Maximum gap near the Fermi level and maximum shift of a host atom for point defects in crystals that contain scandium

Listed: maximum gap near the Fermi level and maximum shift of a host atom of 6 point defects in crystals that contain scandium. All values were calculated with PBE in GPAW 26.7.0.

```
crystal    crystal structure                                             defect  max. gap near the Fermi level (eV)  max. shift of a host atom (Å)
Y2ScInN4               I-4m2                 Y-on-Sc antisite, cell of 32 atoms                               0.858                           0.09
Sc2MnSe4              spinel                       Sc vacancy, cell of 27 atoms                               0.296                           0.11
Sc4AlInN6               Cmmm  Al-on-Sc antisite (site 1 of 2), cell of 24 atoms                               0.645                           0.14
ScAlInN3                P3m1                   H interstitial, cell of 25 atoms                               1.676                           0.16
Sc2Si2O7                C2/m          O vacancy (site 3 of 3), cell of 32 atoms                               2.446                           0.22
NaScO2                  R-3m                       Sc vacancy, cell of 27 atoms                               4.209                           0.23
```

The maximum shift of a host atom and the maximum gap near the Fermi level tend to increase together. An exception is the Sc vacancy in Sc2MnSe4: its maximum shift of a host atom is larger than that of the Y-on-Sc antisite in Y2ScInN4 (0.11 Å against 0.09 Å), yet its maximum gap near the Fermi level is smaller (0.296 eV against 0.858 eV). Mean maximum gap near the Fermi level: 1.060 eV for the 3 crystals that contain indium, 2.317 eV for all others.